Calculated values of maximum atomic spin moment and maximum gap near the Fermi level for point defects in crystals that contain silicon

For 8 point defects in crystals that contain silicon, I calculated the maximum atomic spin moment and maximum gap near the Fermi level with PBE as implemented in SIESTA. The results are collected in the following table.

| crystal | crystal structure | defect | max. spin moment of an atom (μB) | max. gap near the Fermi level (eV) |
|---|---|---|---|---|
| ZnSiO3 | R32 | Zn vacancy, cell of 39 atoms | 0.24 | 3.10 |
| Si3N4 | P6_3/m | C-doped, cell of 28 atoms | 0.69 | 2.37 |
| MgZnSi2O6 | R3 | 12.5% Ga | 0.08 | 4.11 |
| Si2GeO6 | C2 | 16.7% N | 0.76 | 2.75 |
| Si2Ge3SnN8 | Pm | V-doped, cell of 28 atoms | 0.93 | 1.10 |
| Si3Ge3N8 | P-6 | Si vacancy, cell of 27 atoms | 0.93 | 2.14 |
| SiO2 | R32 | Al-doped, cell of 27 atoms | 0.17 | 5.66 |
| ZnSiN2 | Pna2_1 | B-doped, cell of 32 atoms | 0.13 | 3.27 |

In general, the maximum gap near the Fermi level is smaller where the maximum atomic spin moment is larger, though not in every case. The tendency does not hold for Si2GeO6 with 16.7% N and C-doped Si3N4. The maximum atomic spin moment of Si2GeO6 with 16.7% N is larger (0.76 μB, against 0.69 μB for C-doped Si3N4). Its maximum gap near the Fermi level is larger (2.75 eV, against 2.37 eV). Al-doped SiO2 has the largest maximum gap near the Fermi level in the table, at 5.66 eV, while the smallest maximum gap near the Fermi level, 1.10 eV, belongs to V-doped Si2Ge3SnN8.